## Density and mean nearest-neighbour distance of crystals of space group P31m

Calculated values of density and mean nearest-neighbour distance for 16 crystals of space group P31m are collected in the table. The calculations used PET-OMat-S in UPET 0.3.1. Only the formula is needed for the mean atomic mass, so this column is not a calculated result.

| crystal | mean atomic mass (u) | density (g/cm³) | mean nearest-neighbour distance (Å) |
|---|---|---|---|
| FeCoNiPd | 69.97 | 9.52 | 2.5449 |
| TiCoGe | 59.81 | 7.21 | 2.4693 |
| ZnHg8Te6S3 | 140.66 | 7.15 | 2.6839 |
| CdHg5S6 | 108.98 | 6.73 | 2.5875 |
| Zn3Hg3TeSe3S2 | 102.21 | 6.35 | 2.5030 |
| HfTa2Si9C12 | 39.05 | 5.60 | 1.9326 |
| Sc2Ga3InN6 | 41.50 | 5.12 | 2.0096 |
| Ga6Sb3AsP2 | 76.71 | 4.93 | 2.4870 |
| Al2In3BSb3P3 | 72.29 | 4.61 | 2.3465 |
| Mg3ZnCd2Te6 | 94.06 | 4.56 | 2.7687 |
| Mg6Te5Se | 71.90 | 3.60 | 2.7287 |
| Si6GeC5 | 25.10 | 3.49 | 1.9471 |
| AlB5N6 | 13.76 | 3.44 | 1.5958 |
| TiSi5C6 | 21.70 | 3.29 | 1.9011 |
| GaB5P6 | 25.80 | 3.29 | 2.0060 |
| Ca2Mg2CdCuS6 | 41.42 | 3.12 | 2.4807 |

Crystals with a higher mean atomic mass mostly have a larger mean nearest-neighbour distance as well, though not without exceptions. Against the trend, the mean nearest-neighbour distance of Zn3Hg3TeSe3S2 (2.5030 Å) is smaller than that of Mg6Te5Se (2.7287 Å), even though the mean atomic mass of Zn3Hg3TeSe3S2 is higher, 102.21 u against 71.90 u.

Caution: some of these crystals exist only on paper, and calculations like these cannot tell whether all of them can be made.